For 16 crystals of space group P-6m2 that contain oxygen, I give the volume per atom and formation energy below. These are calculated values, obtained with MACE-MPA-0+D3(BJ) as implemented in MACE 0.3.16.

| crystal | volume per atom (Å³) | formation energy (eV/atom) |
|---|---|---|
| Lu2AlGaO6 | 11.5 | −3.2937 |
| MgGa2SiO6 | 10.3 | −2.2038 |
| ZrSiO4 | 23.8 | −3.0379 |
| MgZnO2 | 11.3 | −2.2010 |
| AlGaAg2O4 | 11.7 | −1.7717 |
| Lu2ScAlO6 | 12.1 | −3.6840 |
| Na3AgC2O6 | 12.6 | −1.6528 |
| Lu2GaBiO6 | 13.9 | −2.7046 |
| MgAl2SiO6 | 9.7 | −2.7157 |
| Y2ScAlO6 | 12.7 | −3.6006 |
| TiSi3O8 | 18.8 | −2.9463 |
| BaSrPt2O6 | 15.0 | −1.6148 |
| Sc2AlBiO6 | 13.0 | −2.7651 |
| Lu2GaInO6 | 12.8 | −2.9150 |
| MgIn2SiO6 | 11.6 | −2.1483 |
| MgSc2SnO6 | 12.1 | −2.8374 |

The largest volume per atom in the table belongs to ZrSiO4, at 23.8 Å³, and the smallest to MgAl2SiO6, at 9.7 Å³. There is no evident trend connecting the volume per atom with the formation energy in these data. Down the group, the volume per atom grows step by step: MgAl2SiO6 9.7 Å³, MgGa2SiO6 10.3 Å³, MgIn2SiO6 11.6 Å³. The crystals that contain magnesium, 5 in number, average 11.0 Å³ in volume per atom, while the rest average 14.4 Å³. I note that Lu2AlGaO6 and AlGaAg2O4 are close in volume per atom, 11.5 Å³ versus 11.7 Å³, yet far apart in formation energy, −3.2937 eV/atom versus −1.7717 eV/atom.